**Lanthanum-doped crystals: maximum gap near the Fermi level, change in volume per atom and distance to the site's neighbours**

This page collects calculated maximum gap near the Fermi level, change in volume per atom and distance to the site's neighbours for 14 lanthanum-doped crystals. The calculations used r2SCAN in the unnamed plane-wave code.

| crystal | crystal structure | defect | max. gap near the Fermi level (eV) | change in volume (%) | mean distance to neighbours (Å) |
|---|---|---|---|---|---|
| HfNb3O6 | R-3 | La-doped, cell of 40 atoms | 1.07 | 2.84 | 2.341 |
| Ca5P8 | C2/m | La-doped, cell of 26 atoms | 1.28 | 0.60 | 3.070 |
| YScInN3 | P3m1 | La-doped, cell of 36 atoms | 1.34 | 1.56 | 2.469 |
| Ca2NbBiO6 | Amm2 | La-doped, cell of 40 atoms | 1.35 | 2.50 | 2.372 |
| Hf3N4 | I-43d | La-doped, cell of 28 atoms | 1.35 | 4.48 | 2.491 |
| Sr2NiTeO6 | I4/m | La-doped, cell of 50 atoms | 1.59 | 0.85 | 2.623 |
| BaTe2O6 | Cmcm | La-doped, cell of 36 atoms | 2.05 | -1.22 | 2.824 |
| YS2 | C2/m | La-doped, cell of 24 atoms | 2.20 | 1.99 | 2.913 |
| Mg2Zn3O5 | R-3m | La-doped, cell of 40 atoms | 2.28 | 6.83 | 2.313 |
| MgZnO2 | Cm | La-doped, cell of 32 atoms | 2.33 | 5.19 | 2.261 |
| Ba2CaMoO6 | I4/m | La-doped, cell of 30 atoms | 2.43 | -0.93 | 2.910 |
| SrSc2O4 | Cmcm | La-doped, cell of 42 atoms | 3.21 | -0.04 | 2.474 |
| ZrO2 | I4_1/amd | La-doped, cell of 54 atoms | 4.13 | 2.20 | 2.324 |
| Y2O3 | P-3m1 | La-doped, cell of 45 atoms | 4.64 | 1.23 | 2.476 |

La-doped Mg2Zn3O5 has the largest change in volume per atom here (6.83 %). La-doped BaTe2O6 has the smallest (-1.22 %). A larger distance to the site's neighbours mostly goes with a smaller change in volume per atom here. An example against the trend: La-doped YS2 has a distance to the site's neighbours of 2.913 Å, La-doped SrSc2O4 one of 2.474 Å. The change in volume per atom of La-doped YS2 is 1.99 %, which is larger than -0.04 % for La-doped SrSc2O4.